Density and mean nearest-neighbour distance of crystals that contain iron

PBEsol calculations in Quantum ESPRESSO gave the density and mean nearest-neighbour distance listed here for 13 crystals that contain iron.

```
crystal,structure,density (g/cm³),mean nearest-neighbour distance (Å)
Zr2Fe4SnC,P4/mmm,8.649,2.5245
CrFe,CsCl type,8.253,2.4155
FeNiPt2,P2/m,15.798,2.6167
Fe4Co,I4/mmm,8.479,2.4238
MnFe3Ni2Pt2,Pmmm,12.243,2.5394
MnFe2Ni3,Pmmm,8.807,2.4549
CaFe2As2,I4/mmm,6.332,2.4503
La4FeRu3Si4,I-42m,6.964,2.5937
ZnFe5O8,F-43m,5.402,1.9357
Fe2NiPd,P4/mmm,9.547,2.5588
Li4Fe3CoSe8,R-3m,5.608,2.4689
FeCu2GeS4,I-42m,4.481,2.2554
FeCo2Si,Heusler,7.840,2.4033
```

The density mostly rises with the mean nearest-neighbour distance: a larger mean nearest-neighbour distance tends to come with a higher density. La4FeRu3Si4 goes against this: its mean nearest-neighbour distance is larger than that of MnFe2Ni3 (2.5937 Å against 2.4549 Å), yet its density is lower (6.964 g/cm³ against 8.807 g/cm³).